Crystals that contain manganese: calculated maximum atomic spin moments

The maximum atomic spin moments given here for 11 crystals that contain manganese are results of SCAN calculations run in VASP 6.6.1. The structures were not relaxed with the method used here but with PBEsol. The mean atomic mass is given by the composition and needs no calculation.

```
crystal      structure  max. spin moment of an atom (μB)  mean atomic mass (u)
MnCoAs2P2         P2/m                               0.8                  54.3
VMnPb3O8           R3m                               1.6                  65.8
Mn4Sn2CN         P-3m1                               2.5                  60.4
Mn3Fe3GeSn       P-6m2                               2.5                  65.5
MnCoSi        P6_3/mmc                               2.9                  47.3
MnCo3       Cu3Au type                               3.0                  57.9
MnSe2             Pa-3                               3.3                  71.0
SrMnBi2         P4/nmm                               4.1                 140.1
Mn2NiCuBi2       P-4m2                               4.2                 108.3
MnAuSb           I-4m2                               4.3                 124.6
MnCdTe2             Cm                               4.3                 105.6
```

A larger maximum atomic spin moment mostly goes with a higher mean atomic mass in this table. MnCoSi has a larger maximum atomic spin moment than VMnPb3O8, 2.9 μB against 1.6 μB. Its mean atomic mass is nevertheless lower, 47.3 u against 65.8 u.